GPAW was used to calculate effective hole mass, band gap and effective electron mass at the r2SCAN level for 14 crystals that contain tellurium, and the table reports the values obtained. The column for mean atomic mass is derived from the composition alone.

```
crystal         structure  hole mass (mₑ)  mean atomic mass (u)  band gap (eV)  electron mass (mₑ)
Zn2HgTe3             P3m1            0.17                   119           0.72                 0.1
MgZnCd2Hg2Te6          C2            0.19                   123           0.90                 0.1
MgZnCdHgTe4          Aem2            0.23                   114           1.18                 0.1
Cu2GeTeS2            Imm2            0.24                    65           0.32                 0.3
Cd8Te3Se4S           P3m1            0.27                   102           0.82                 0.1
MgZn3Cd4Te5Se3         Pm            0.27                    97           1.15                 0.1
Zn3Cd3Te5S           P3m1            0.29                   100           0.92                 0.1
Zn3TeSeS             Imm2            0.29                    72           1.62                 0.1
Zn5PbTe6             P3m1            0.35                   108           0.73                 0.7
Mg3CdTeS3            P3m1            0.50                    51           1.48                 0.2
Mg2AlCuTe4          I-42m            0.57                    81           1.95                 0.2
Cs2TeI3Cl3           Fmm2            1.29                    98           1.89                 0.5
K2TeBr6             Fm-3m            1.48                    76           2.08                 0.4
Rb2TeBr6            Fm-3m            1.56                    86           2.14                 0.4
```

On the whole, band gap follows effective hole mass. Entries with a larger effective hole mass mostly show a larger band gap. The tendency does not hold for Zn5PbTe6 compared with MgZnCdHgTe4. Although the effective hole mass of Zn5PbTe6 is larger (0.35 mₑ against 0.23 mₑ), its band gap, 0.73 eV, is smaller than the 1.18 eV of MgZnCdHgTe4. For the subset of 7 crystals that contain zinc, the average effective hole mass is 0.26 mₑ. The complementary subset averages 0.84 mₑ. Effective hole mass ranges from 0.17 mₑ for Zn2HgTe3 to 1.56 mₑ for Rb2TeBr6.